## Computed density of states near the Fermi level and work function for a set of films with (010) faces

A table of 16 films with (010) faces is given below, with the density of states near the Fermi level and work function of each. These quantities were computed with r2SCAN, and GPAW 26.7.0 was used for the calculations.

| crystal | crystal structure | film | DOS within 0.2 eV of the Fermi level (states/eV per atom) | work function (eV) |
|---|---|---|---|---|
| NiSi(010) | Pmmn | 11.4 Å | 0.34 | 5.008 |
| NiPdSi2(010) | Pmn2_1 | 5.4 Å | 0.65 | 5.004 |
| ZnNiS4(010) | P2_1/c | 11.4 Å | 0.43 | 4.917 |
| PdPtSi2(010) | Pmc2_1 | 18.0 Å | 0.41 | 4.792 |
| NbW3(010) | Cmmm | 6.8 Å | 0.95 | 4.789 |
| Cu2GeSe3(010) | Imm2 | 11.7 Å | 0.10 | 4.778 |
| Al3CoNiCu(010) | Amm2 | 8.2 Å | 0.45 | 4.764 |
| TaNbP2(010) | Pmm2 | 11.6 Å | 0.42 | 4.676 |
| TiMo(010) | Cmmm | 4.6 Å | 1.17 | 4.674 |
| Cu2Pt(010) | P2_1/m | 6.7 Å | 0.46 | 4.578 |
| MoSiGe(010) | Fdd2 | 4.4 Å | 0.72 | 4.338 |
| TiAl2(010) | Pmmn | 5.6 Å | 0.88 | 3.984 |
| TiSiGe(010) | Fdd2 | 8.6 Å | 0.68 | 3.706 |
| TiSi(010) | Cmmm | 12.4 Å | 0.63 | 3.541 |
| HfTa2C3(010) | Immm | 9.0 Å | 0.19 | 3.324 |
| BaN2(010) | C2/c | 6.5 Å | 0.54 | 1.816 |

A clear link between work function and density of states near the Fermi level is not apparent in this set of crystals.